### A table of calculated band gap, ionisation energy and electron affinity for films that contain germanium

The table lists the band gap, ionisation energy and electron affinity of 10 films that contain germanium, calculated with HSE06@PBE in GPAW 26.7.0. The calculations were carried out on structures relaxed with PBEsol.

| crystal | crystal structure | film | band gap (eV) | ionisation energy (eV) | electron affinity (eV) |
|---|---|---|---|---|---|
| Ge2BiSbTe5(010) | Cm | 12.1 Å | 1.018 | 4.844 | 3.83 |
| Si3GeSn2(100) | Imm2 | 4.1 Å, H-capped | 2.112 | 5.230 | 3.12 |
| SiGeO4(001) | C2 | 12.7 Å | 4.778 | 9.620 | 4.84 |
| Ge4Sn2Te3Se3(010) | Cm | 18.8 Å | 0.574 | 4.558 | 3.98 |
| GeO2(100) | rutile | 8.9 Å | 3.943 | 9.821 | 5.88 |
| Ge2SnTe2Se(010) | Cm | 8.3 Å | 0.973 | 4.854 | 3.88 |
| Ge4SnTe5(010) | Cm | 6.3 Å | 0.650 | 4.773 | 4.12 |
| Na2ZnGeO4(010) | C222_1 | 7.7 Å | 3.926 | 6.203 | 2.28 |
| Ge3TeSeS(010) | Cm | 7.9 Å | 1.247 | 5.077 | 3.83 |
| Ge2TeS(010) | Cm | 6.0 Å | 1.008 | 4.988 | 3.98 |

Crystals with a higher ionisation energy mostly showed a larger band gap as well. One deviation concerned GeO2(100) and SiGeO4(001). Although GeO2(100) had the higher ionisation energy, with 9.821 eV against 9.620 eV, its band gap (3.943 eV) was smaller than that of SiGeO4(001) (4.778 eV).